**Density of states near the Fermi level and Fermi velocity in crystals that contain silicon**

This table gives calculated values of the density of states near the Fermi level and Fermi velocity for 6 crystals that contain silicon. The calculations were carried out with PBE+SOC in Elk 10.4.9. All structures had first been relaxed using PBE, and these calculations start from the relaxed geometries. The mean atomic mass is derived from the composition given by the formula, not from any calculation.

<table>
<tr><th>crystal</th><th>mean atomic mass (u)</th><th>DOS within 0.2 eV of the Fermi level (states/eV per atom)</th><th>mean Fermi velocity (×10⁵ m/s)</th></tr>
<tr><td>VNiSi (half-Heusler)</td><td>45.9</td><td>1.3</td><td>1.33</td></tr>
<tr><td>VRuSi (half-Heusler)</td><td>60.0</td><td>1.5</td><td>2.21</td></tr>
<tr><td>TiSi2 (fluorite)</td><td>34.7</td><td>1.1</td><td>3.37</td></tr>
<tr><td>RuSi2 (fluorite)</td><td>52.4</td><td>0.8</td><td>5.41</td></tr>
<tr><td>NiSi (CsCl type)</td><td>43.4</td><td>0.3</td><td>6.70</td></tr>
<tr><td>CoSi2 (fluorite)</td><td>38.4</td><td>0.4</td><td>7.32</td></tr>
</table>

The highest Fermi velocity in the table belongs to CoSi2 (7.32 ×10⁵ m/s), while VNiSi has the lowest (1.33 ×10⁵ m/s). As a rule, though not without exceptions, the crystals whose Fermi velocity is higher are those whose density of states near the Fermi level is lower. The comparison of VRuSi with VNiSi runs against this pattern. Although VRuSi has a higher Fermi velocity (2.21 ×10⁵ m/s versus 1.33 ×10⁵ m/s), its density of states near the Fermi level of 1.5 states/eV per atom is higher than that of VNiSi (1.3 states/eV per atom).